## Calculated defect formation energy and maximum gap near the Fermi level of hydrogen vacancies

Calculations with PBE, run in VASP, provide the defect formation energy and maximum gap near the Fermi level of the 19 hydrogen vacancies below.

| crystal | crystal structure | defect | defect formation energy (eV) | max. gap near the Fermi level (eV) |
|---|---|---|---|---|
| LiHF2 | R-3m | H vacancy, −2% biaxial strain in the (0001) plane, cell of 31 atoms | 3.877 | 6.8 |
| CsHF2 | I4/mcm | H vacancy, cell of 31 atoms | 3.648 | 4.7 |
| H4NF | P6_3mc | H vacancy (site 1 of 2), cell of 35 atoms | 3.173 | 3.6 |
| LiHO | – | H vacancy, sheet, cell of 23 atoms | 3.004 | 2.9 |
| CaCdH4O4 | – | H vacancy (site 2 of 2), sheet, cell of 19 atoms | 2.928 | 2.3 |
| InHO2 | Pmn2_1 | H vacancy, cell of 31 atoms | 2.761 | 1.0 |
| ZnH2O2 | – | H vacancy, sheet, cell of 34 atoms | 2.667 | 2.2 |
| LiH2N | I-4 | H vacancy (site 1 of 2), cell of 31 atoms | 2.404 | 2.1 |
| ZrP2H2O6 | – | H vacancy, sheet, cell of 32 atoms | 1.762 | 1.7 |
| LiHS | Pcca | H vacancy (site 2 of 2), cell of 47 atoms | 1.609 | 3.2 |
| KNaH2S2 | Pm | H vacancy (site 2 of 2), cell of 35 atoms | 1.561 | 2.6 |
| SrMg2FeH8 | P-3m1 | H vacancy (next to 1 Fe), cell of 35 atoms | 1.345 | 0.8 |
| MgH2 | Pbcn | H vacancy, cell of 23 atoms | 1.296 | 1.9 |
| CaMgH4 | P2_1/m | H vacancy (site 3 of 4), cell of 23 atoms | 1.272 | 0.7 |
| CaH2 | Pnma | H vacancy (11-fold site), cell of 47 atoms | 1.152 | 2.0 |
| Ba2CoH6O6 | P2_1/c | H vacancy (site 3 of 3), cell of 29 atoms | 0.798 | 0.6 |
| BaSrH4 | P4/mmm | H vacancy, cell of 23 atoms | 0.742 | 1.0 |
| AlGaH6 | Imma | H vacancy (next to 2 Ga), cell of 31 atoms | 0.615 | 0.2 |
| ZrV2H2O6 | – | H vacancy, sheet, cell of 32 atoms | 0.439 | 1.7 |

The table shows a tendency for the maximum gap near the Fermi level to be larger when the defect formation energy is higher. The H vacancy in InHO2 runs against this trend. Its defect formation energy is higher than that of the H vacancy in KNaH2S2 (2.761 eV against 1.561 eV), yet its maximum gap near the Fermi level is smaller (1.0 eV against 2.6 eV). The defect formation energy ranges from 0.439 eV for the H vacancy in ZrV2H2O6 to 3.877 eV for the H vacancy in LiHF2. Averaged over the 3 crystals that contain fluorine, the defect formation energy is 3.566 eV. The remaining crystals average 1.647 eV.

Each defect is neutral, and its energy counts atoms as exchanged with the pure elements.